## Values of change in volume per atom and distance to the site's neighbours calculated for gallium-doped crystals

For 9 gallium-doped crystals, the change in volume per atom and distance to the site's neighbours were calculated with PBEsol. The calculations were performed with the unnamed code, and the results are collected in the table.

```
crystal,crystal structure,defect,change in volume (%),mean distance to neighbours (Å)
Si2Ge3SnN8,Pm,"Ga-doped, cell of 42 atoms",1.88,1.944
In2Si2O7,Fd-3m,"Ga-doped, cell of 44 atoms",2.04,1.964
YAlO3,Pnma,"Ga-doped, cell of 40 atoms",1.04,1.968
Si3SnC4,P3m1,"Ga-doped, −1.5% biaxial strain in the (0001) plane, cell of 32 atoms",-0.44,1.989
InAgO2,R-3m,"Ga-doped, cell of 28 atoms",-2.86,2.020
CdO,rock salt,"Ga-doped, cell of 32 atoms",-0.95,2.073
Zn3P2,P4_2/nmc,"Ga-doped, cell of 40 atoms",0.42,2.422
Al2Pt,antifluorite,"Ga-doped, cell of 48 atoms",0.34,2.626
InPd3,I4/mmm,"Ga-doped, cell of 32 atoms",-0.97,2.761
```

In general, a larger distance to the site's neighbours is accompanied by a smaller change in volume per atom. This trend is not followed by Ga-doped Al2Pt and Ga-doped InAgO2. For Ga-doped Al2Pt, the distance to the site's neighbours is 2.626 Å and the change in volume per atom is 0.34 %, while for Ga-doped InAgO2 they are 2.020 Å and -2.86 %. Thus the distance to the site's neighbours of Ga-doped Al2Pt is larger, but its change in volume per atom is larger. The tendency is also not followed by Ga-doped Zn3P2 and Ga-doped Si3SnC4. A larger distance to the site's neighbours is computed for Ga-doped Zn3P2 (2.422 Å) than for Ga-doped Si3SnC4 (1.989 Å), whereas the change in volume per atom of Ga-doped Zn3P2, 0.42 %, is larger than that of Ga-doped Si3SnC4, -0.44 %. Among the crystals in the table, 3 contain silicon. Their mean distance to the site's neighbours is 1.966 Å, while that of the others is 2.312 Å.